We compute the density, density of states near the Fermi level and volume per atom of 9 crystals that contain tungsten with HSE06, using the unnamed plane-wave code, and collect the results in the table.

| crystal | structure | density (g/cm³) | DOS within 0.2 eV of the Fermi level (states/eV per atom) | volume per atom (Å³) |
|---|---|---|---|---|
| WMo | CsCl type | 14.878 | 0.4 | 15.6 |
| WSi2 | I4/mmm | 9.943 | 0.1 | 13.4 |
| WMoN2 | P-6m2 | 12.820 | 0.4 | 10.0 |
| ScWO4 | Cmmm | 7.046 | 0.1 | 11.5 |
| LuWO4 | Cmmm | 9.323 | 0.4 | 12.6 |
| HfW2 | cubic Laves | 16.626 | 0.3 | 18.2 |
| AlWO4 | Cmmm | 7.726 | 0.1 | 9.8 |
| VW3 | Fm-3m | 16.569 | 0.3 | 15.1 |
| LaWO4 | Cmmm | 7.466 | 0.3 | 14.3 |

Of all entries, HfW2 has the largest volume per atom, at 18.2 Å³, and AlWO4 has the smallest, at 9.8 Å³. A higher density tends to go with a larger volume per atom in this set.

An exception is WMoN2, whose density of 12.820 g/cm³ is higher than that of LaWO4 (7.466 g/cm³), while its volume per atom, 10.0 Å³, is smaller than that of LaWO4, 14.3 Å³. Dividing the mean atomic mass (in u) by the volume per atom (in Å³) and multiplying by 1.6605 yields the density in g/cm³. The 4 crystals that contain oxygen have a mean volume per atom of 12.1 Å³, the others one of 14.5 Å³.